Calculated band gap and ionisation energy of films with (11-20) faces that contain nitrogen

We begin with a table of 8 films with (11-20) faces that contain nitrogen and their band gap and ionisation energy. The values come from calculations with PBE+D3(BJ), carried out in CP2K. The crystal structures were relaxed beforehand with PBEsol, a different method from the one used for these values.

<table>
<tr><th>crystal</th><th>crystal structure</th><th>film</th><th>band gap (eV)</th><th>ionisation energy (eV)</th></tr>
<tr><td>AlBN2(11-20)</td><td>P3m1</td><td>7.1 Å</td><td>2.434</td><td>4.944</td></tr>
<tr><td>GaAlN2(11-20)</td><td>P3m1</td><td>7.9 Å</td><td>2.219</td><td>5.738</td></tr>
<tr><td>In2PN(11-20)</td><td>P3m1</td><td>3.8 Å</td><td>1.610</td><td>5.358</td></tr>
<tr><td>Al3P2N(11-20)</td><td>P3m1</td><td>7.2 Å</td><td>1.593</td><td>5.689</td></tr>
<tr><td>In2AsN(11-20)</td><td>P3m1</td><td>3.9 Å</td><td>1.393</td><td>5.085</td></tr>
<tr><td>MgGeN2(11-20)</td><td>P3m1</td><td>9.6 Å</td><td>0.819</td><td>4.883</td></tr>
<tr><td>Al2PN(11-20)</td><td>R3m</td><td>5.2 Å</td><td>0.798</td><td>5.308</td></tr>
<tr><td>GaIn2N3(11-20)</td><td>P3m1</td><td>5.1 Å</td><td>0.598</td><td>5.087</td></tr>
</table>

Of all the crystals listed, GaAlN2(11-20) has the highest ionisation energy, at 5.738 eV. The lowest ionisation energy belongs to MgGeN2(11-20), at 4.883 eV. No clear connection between the band gap and the ionisation energy can be seen among the crystals listed.